## Calculated effective electron mass and minimum direct gap of crystals that contain indium

The entries in the table are the effective electron mass and minimum direct gap of 6 crystals that contain indium, computed with optB86b-vdW in VASP. Before these calculations, the structures were relaxed with a different method, PBE. The column with the mean atomic mass is taken from the formula of each crystal rather than computed.

```
crystal          electron mass (mₑ)  minimum direct gap (eV)  mean atomic mass (u)
Sc4InN5 (R-3m)                 0.38                     1.41                  36.5
ScIn3O6 (R3)                   0.26                     2.14                  48.5
AlInO3 (R32)                   0.26                     2.63                  38.0
InCu7O4 (C2/m)                 0.24                     0.70                  52.0
AlInCdO4 (Imma)                0.21                     1.42                  45.5
AlIn3O6 (R3)                   0.20                     1.73                  46.7
```

The largest minimum direct gap in the table belongs to AlInO3 (2.63 eV), the smallest to InCu7O4 (0.70 eV). Knowing the mean atomic mass of a crystal in this table tells us little about its minimum direct gap.